**Calculated minimum direct gaps of crystals of three elements**

The table lists the minimum direct gaps of 13 crystals of three elements, calculated with HSE06 in VASP. Before these calculations, each structure was relaxed with PBE. Mean atomic mass comes from the formula alone, not from the calculations.

```
crystal          mean atomic mass (u)  minimum direct gap (eV)
B2PN (P3m1)                     16.65                    1.822
SiCO4 (C222_1)                  17.35                    8.375
CaTiO3 (P4mm)                   27.19                    4.512
Ti2SnO6 (C222)                  34.49                    5.060
Na2PtO6 (R-3)                   37.45                    3.000
Ga3InN4 (P3m1)                  47.50                    1.714
Ga2InN3 (P3m1)                  49.38                    1.420
AlIn2N3 (I-4m2)                 49.77                    1.429
GaIn3O6 (R3)                    51.02                    2.766
LaGaO3 (Imma)                   51.33                    5.072
GaInN2 (P-4m2)                  53.14                    1.235
CsNaCl2 (Cmcm)                  56.70                    5.981
Zn2TeSe (P-4m2)                 84.33                    1.822
```

Knowing the minimum direct gap of a crystal in this table says little about its mean atomic mass. The mean minimum direct gap is 1.524 eV among the 5 crystals that contain nitrogen and 4.574 eV among the rest.